**Crystals of space group R-3c: elastic constant C44 and Young's modulus**

Here we list elastic constant C44 and Young's modulus for 15 crystals of space group R-3c. The calculations used PBEsol and were run in the unnamed plane-wave code. The mean atomic mass is given by the formula of each crystal. It is not a result of the calculations.

| crystal | mean atomic mass (u) | C44 (GPa) | Young's modulus (GPa) |
|---|---|---|---|
| Cs6Br3ClO | 98.97 | 7.61 | 18 |
| Zr3N | 71.92 | 74.98 | 179 |
| Zr3C | 71.42 | 57.09 | 162 |
| Zr3C2 | 59.54 | 96.55 | 217 |
| TaCuO3 | 58.50 | 66.84 | 154 |
| LuScO3 | 53.58 | 55.96 | 132 |
| LiOsO3 | 49.03 | 115.09 | 232 |
| LiTaO3 | 47.18 | 113.02 | 254 |
| Y2O3 | 45.16 | 65.58 | 169 |
| ScInO3 | 41.55 | 63.78 | 151 |
| Sr3LiAsO6 | 40.07 | 47.15 | 151 |
| NbAl5 | 37.97 | 99.47 | 207 |
| ScGaO3 | 32.54 | 66.51 | 184 |
| Al2S3 | 30.03 | 51.99 | 143 |
| AlGaO3 | 28.94 | 91.14 | 264 |

In most cases, the elastic constant C44 is higher where the Young's modulus is higher. This is a tendency, not a rule. The trend does not hold for Y2O3 and TaCuO3. Young's modulus: 169 GPa for Y2O3, 154 GPa for TaCuO3. Elastic constant C44: 65.58 GPa for Y2O3, 66.84 GPa for TaCuO3. So Y2O3 has the higher Young's modulus, but its elastic constant C44 is lower. Sr3LiAsO6 and LuScO3 also break the trend. Young's modulus: 151 GPa for Sr3LiAsO6, 132 GPa for LuScO3. Elastic constant C44: 47.15 GPa for Sr3LiAsO6, 55.96 GPa for LuScO3. So Sr3LiAsO6 has the higher Young's modulus but the lower elastic constant C44. AlGaO3 has the highest Young's modulus in the table, 264 GPa. Cs6Br3ClO has the lowest Young's modulus, 18 GPa.